## Computed volume per atom and maximum zone-centre phonon frequency without LO shift for a set of crystals with the Heusler structure that contain platinum

The table below lists the volume per atom and maximum zone-centre phonon frequency without LO shift of 7 crystals with the Heusler structure that contain platinum, all calculated with EAM in LAMMPS 22 Jul 2025.

```
crystal,volume per atom (Å³),"max. phonon at Γ, no LO shift (cm⁻¹)"
CuAgPt2,14.393,166.7
FePd2Pt,13.694,219.8
Al2NiPt,13.760,257.9
Al2CoPt,13.720,261.2
FeNi2Pt,11.511,268.6
TiNi2Pt,13.153,287.0
AlCu2Pt,12.807,295.1
```

In this set, no crystal exceeds CuAgPt2 in volume per atom (14.393 Å³), and none falls below FeNi2Pt (11.511 Å³). Crystals with a higher maximum zone-centre phonon frequency without LO shift mostly show a smaller volume per atom, even if a few do not follow this pattern. One exception is Al2NiPt: its maximum zone-centre phonon frequency without LO shift of 257.9 cm⁻¹ is higher than that of FePd2Pt (219.8 cm⁻¹), but its volume per atom, 13.760 Å³, is larger than the 13.694 Å³ of FePd2Pt. For the 3 crystals that contain nickel, the volume per atom averages 12.808 Å³. The other crystals in the table average 13.654 Å³.